**Crystals of space group P3m1: band gaps**

This entry holds the band gaps of 8 crystals of space group P3m1, as calculated with optB86b-vdW in VASP. All structures had first been relaxed using r2SCAN+D3(BJ). The mean atomic mass column comes from the formulas, not from the calculations.

```
crystal      band gap (eV)  mean atomic mass (u)
Hf4TiSe8S2             0.0                 97.18
Sb2PI                  0.0                100.35
ZrHf4Se8S2             0.3                100.07
Hf4PtSe8S2             0.3                107.00
GaIn3Te2S2             0.5                 91.69
Sn4TeSe4S3             0.5                 84.54
GaIn3TeSeS2            0.6                 85.61
GaIn3Se2S2             0.7                 79.53
```

With mean atomic masses of 100.35 u and 100.07 u, Sb2PI and ZrHf4Se8S2 are close in mean atomic mass, yet the band gap is 0.0 eV for Sb2PI and 0.3 eV for ZrHf4Se8S2. Broadly, a higher mean atomic mass comes with a smaller band gap in this table, although the pattern is not strict. Hf4PtSe8S2 and Hf4TiSe8S2 go against this tendency. Hf4PtSe8S2 has the higher mean atomic mass (107.00 u against 97.18 u), yet its band gap is larger (0.3 eV against 0.0 eV). Averaged over the 3 crystals that contain indium, the band gap is 0.6 eV. For the rest it is 0.2 eV.